### Degree of spin polarisation near the Fermi level, net spin moment per atom and density of states near the Fermi level of crystals of space group P4/mmm that contain platinum

For 6 crystals of space group P4/mmm that contain platinum, the degree of spin polarisation near the Fermi level, net spin moment per atom and density of states near the Fermi level were obtained from BLYP calculations carried out in SIESTA, and the results are compiled below. All calculations were carried out on structures previously relaxed with PBEsol. Mean atomic masses were obtained from the formulae rather than from the calculations.

| crystal | mean atomic mass (u) | degree of spin polarisation (%) | net moment per atom (μB) | DOS within 0.2 eV of the Fermi level (states/eV per atom) |
|---|---|---|---|---|
| FePt | 125.5 | 11 | 1.464 | 1.0 |
| FePd6Pt | 111.2 | 29 | 0.628 | 1.1 |
| FeCo6Pt | 75.6 | 62 | 1.599 | 1.2 |
| FeNi6Pt | 75.4 | 64 | 0.859 | 1.2 |
| MnFeNi5Pt | 74.9 | 38 | 1.229 | 0.7 |
| Mn2Ni5Pt | 74.8 | 9 | 1.188 | 0.9 |

Among the crystals listed, FeCo6Pt exhibits the largest net spin moment per atom, at 1.599 μB, while FePd6Pt exhibits the smallest, at 0.628 μB. For the crystals considered here, mean atomic mass and net spin moment per atom vary largely independently of each other. FeCo6Pt and FeNi6Pt have nearly the same mean atomic mass (75.6 u and 75.4 u) but clearly different net spin moments per atom (1.599 μB and 0.859 μB).